### Overview of density of states near the Fermi level, defect formation energy and maximum shift of a host atom for titanium vacancies in crystals that contain nitrogen

Below are 13 titanium vacancies in crystals that contain nitrogen with their density of states near the Fermi level, defect formation energy and maximum shift of a host atom, as calculated in VASP with PBE.

<table>
<tr><th>crystal</th><th>crystal structure</th><th>defect</th><th>DOS within 0.4 eV of the Fermi level (states/eV per atom)</th><th>defect formation energy (eV)</th><th>max. shift of a host atom (Å)</th></tr>
<tr><td>Hf3TiN4</td><td>I4/mmm</td><td>Ti vacancy, cell of 31 atoms</td><td>0.3</td><td>1.64</td><td>0.096</td></tr>
<tr><td>Ti2N</td><td>P4_2/mnm</td><td>Ti vacancy, cell of 23 atoms</td><td>0.6</td><td>1.67</td><td>0.111</td></tr>
<tr><td>ZrHfTi2N4</td><td>I-4m2</td><td>Ti vacancy (site 1 of 2), cell of 31 atoms</td><td>0.4</td><td>2.40</td><td>0.102</td></tr>
<tr><td>HfTiN2</td><td>Cm</td><td>Ti vacancy (site 1 of 3), cell of 23 atoms</td><td>0.3</td><td>2.46</td><td>0.109</td></tr>
<tr><td>TiNbN2</td><td>P-6m2</td><td>Ti vacancy, cell of 35 atoms</td><td>0.4</td><td>2.75</td><td>0.102</td></tr>
<tr><td>TiNb2CN2</td><td>I4mm</td><td>Ti vacancy, cell of 29 atoms</td><td>0.4</td><td>2.82</td><td>0.123</td></tr>
<tr><td>ZrTiN2</td><td>R-3m</td><td>Ti vacancy, cell of 27 atoms</td><td>0.3</td><td>2.88</td><td>0.121</td></tr>
<tr><td>ZrHfTiN3</td><td>P3m1</td><td>Ti vacancy, cell of 23 atoms</td><td>0.3</td><td>2.96</td><td>0.100</td></tr>
<tr><td>HfTi2N3</td><td>P-3m1</td><td>Ti vacancy, cell of 23 atoms</td><td>0.3</td><td>3.09</td><td>0.106</td></tr>
<tr><td>Ti3NbCN3</td><td>R3m</td><td>Ti vacancy (site 1 of 3), cell of 31 atoms</td><td>0.4</td><td>3.23</td><td>0.092</td></tr>
<tr><td>Ti2NbCN2</td><td>P3m1</td><td>Ti vacancy (next to 6 N), cell of 23 atoms</td><td>0.3</td><td>3.42</td><td>0.085</td></tr>
<tr><td>ZrTiN</td><td>Pmn2_1</td><td>Ti vacancy, cell of 23 atoms</td><td>0.7</td><td>3.58</td><td>0.156</td></tr>
<tr><td>Ti2CN</td><td>P4/mmm</td><td>Ti vacancy (next to 4 C and 2 N), cell of 31 atoms</td><td>0.3</td><td>6.32</td><td>0.077</td></tr>
</table>

The highest defect formation energy in the table belongs to the Ti vacancy in Ti2CN (6.32 eV), the lowest defect formation energy to the Ti vacancy in Hf3TiN4 (1.64 eV). We see no clear connection between the maximum shift of a host atom and the defect formation energy here.